The volume per atom and density of crystals of two elements

The table below lists the volume per atom and density of 16 crystals of two elements, as calculated with PBE in VASP. The mean atomic mass given in the table was not a result of the calculations but followed from the chemical formula. The volumes obtained with PBE were likely slightly larger than measured values, which made the densities slightly too low.

| crystal | volume per atom (Å³) | mean atomic mass (u) | density (g/cm³) |
|---|---|---|---|
| B3N2 (P-6m2) | 8.14 | 12.09 | 2.5 |
| Ru3B2 (Pm-3m) | 12.51 | 64.97 | 8.6 |
| Al3N2 (Pm-3m) | 12.60 | 21.79 | 2.9 |
| TaO (P4/mmm) | 12.84 | 98.47 | 12.7 |
| BSe (wurtzite) | 16.71 | 44.89 | 4.5 |
| ScAl3 (Fm-3m) | 18.01 | 31.48 | 2.9 |
| Ge2S (R3m) | 19.60 | 59.11 | 5.0 |
| Al4Cl (I4/mmm) | 20.29 | 28.68 | 2.3 |
| Ga3As2 (P-3m1) | 22.14 | 71.80 | 5.4 |
| Dy2H (P4/nmm) | 22.47 | 108.67 | 8.0 |
| NaHf (rock salt) | 25.09 | 100.74 | 6.7 |
| Ti2Si3 (P4/mmm) | 27.86 | 36.00 | 2.1 |
| SrCl (CsCl type) | 29.37 | 61.54 | 3.5 |
| Sb2Se3 (Pmmm) | 30.49 | 96.09 | 5.2 |
| RbAs2 (I4/mcm) | 39.45 | 78.44 | 3.3 |
| Rb2Sb (P4/nmm) | 50.45 | 97.57 | 3.2 |

- The highest density in the table was that of TaO (12.7 g/cm³), and the lowest was that of Ti2Si3 (2.1 g/cm³).
- The table showed a tendency for the mean atomic mass to be higher in crystals where the density was higher.
- Compared with Rb2Sb, Ru3B2 had a higher density, 8.6 g/cm³ against 3.2 g/cm³, and yet a lower mean atomic mass, 64.97 u against 97.57 u, contrary to the tendency.
- The lower density of Rb2Sb compared with Ru3B2 came from packing, not mass. Its atoms took up more room (50.45 Å³ against 12.51 Å³), while their mean mass was in fact the higher.
- In the comparison of Al3N2 with Ti2Si3, the tendency did not hold either. Al3N2 reached the higher density of the two (2.9 g/cm³ versus 2.1 g/cm³), yet its mean atomic mass (21.79 u) was lower than that of Ti2Si3 (36.00 u).
- Since density is the mean atomic mass divided by the volume per atom, the larger volume per atom of Ti2Si3 (27.86 Å³, compared with 12.60 Å³ for Al3N2) accounted for its lower density, although its atoms were heavier.
- For the 3 crystals in the table that contain aluminium, the density averaged 2.7 g/cm³. The remaining crystals averaged 5.4 g/cm³.